**Computed basal-plane phonon-limited resistivity at 300 K and volume per atom for a set of crystals of space group P4/mmm that contain carbon**

Calculated values (PBEsol, the unnamed code) of the basal-plane phonon-limited resistivity at 300 K and volume per atom are tabulated for 12 crystals of space group P4/mmm that contain carbon.

```
crystal    basal-plane phonon-limited resistivity at 300 K (μΩ cm)  volume per atom (Å³)
HfTa3C4                                                         21                 11.21
HfTi3C4                                                         19                 10.54
HfTiC2                                                          18                 11.15
Zr3HfC4                                                         17                 12.60
TiNbC2                                                          17                 10.50
HfTaC2                                                          16                 11.50
Ta3NbC4                                                         16                 10.96
TiTa3C4                                                         16                 10.71
ZrHfC2                                                          16                 12.47
Ti2TaNbC4                                                       15                 10.48
HfTaCN                                                          15                 11.18
HfTiCN                                                          15                 10.77
```

Volume per atom: maximum for Zr3HfC4 (12.60 Å³), minimum for Ti2TaNbC4 (10.48 Å³). No clear relation between the basal-plane phonon-limited resistivity at 300 K and the volume per atom is seen in this table.